For 13 nitrogen vacancies, the table gives the outward shift of the neighbours, maximum shift of a host atom and defect formation energy as calculated with PET-OMat-S using UPET.

```
crystal   crystal structure                                                                 defect  mean outward shift of neighbours (Å)  max. shift of a host atom (Å)  defect formation energy (eV)
HfTiN                  Cmmm                    N vacancy (next to 4 Hf and 2 Ti), cell of 23 atoms                                   0.0                          0.035                          4.27
HfTiCN                  R3m                    N vacancy (next to 3 Hf and 3 Ti), cell of 31 atoms                                   0.1                          0.080                          3.35
ZrHf2CN2               Imm2                              N vacancy (site 2 of 2), cell of 29 atoms                                   0.1                          0.071                          3.43
HfTiN2                P-6m2                                            N vacancy, cell of 35 atoms                                   0.0                          0.104                          3.22
HfMoN2                P-6m2                    N vacancy (next to 3 Hf and 3 Mo), cell of 31 atoms                                  −0.1                          0.158                          1.59
ScInN2                 R-3m  N vacancy, +1.6% biaxial strain in the (0001) plane, cell of 27 atoms                                   0.0                          0.147                          2.26
Hf2TiCN2              P-3m1                                            N vacancy, cell of 23 atoms                                   0.1                          0.109                          3.14
Ta2CN                  P3m1                                            N vacancy, cell of 35 atoms                                  −0.1                          0.188                          1.89
Si5GeN8                  Pm                              N vacancy (site 6 of 8), cell of 27 atoms                                   0.0                          0.039                          4.99
WMo7N8                 Pmm2                              N vacancy (site 3 of 4), cell of 31 atoms                                   0.0                          0.060                          1.23
YSc6InN8               Cmmm               N vacancy (next to 1 In, 4 Sc and 1 Y), cell of 31 atoms                                   0.0                          0.294                          2.67
Hf4Al2CN              P-3m1                                            N vacancy, cell of 31 atoms                                   0.0                          0.037                          4.15
YAl2N3               Cmc2_1                              N vacancy (5-fold site), cell of 35 atoms                                  −0.1                          0.096                          4.12
```

The highest defect formation energy is found for the N vacancy in Si5GeN8 and the lowest for the N vacancy in WMo7N8, with 4.99 eV and 1.23 eV. In most cases, a crystal with a higher defect formation energy has a smaller maximum shift of a host atom. The N vacancy in Hf2TiCN2 has a higher defect formation energy than the N vacancy in WMo7N8 (3.14 eV against 1.23 eV). Its maximum shift of a host atom, at 0.109 Å, is nevertheless larger than the 0.060 Å of the N vacancy in WMo7N8.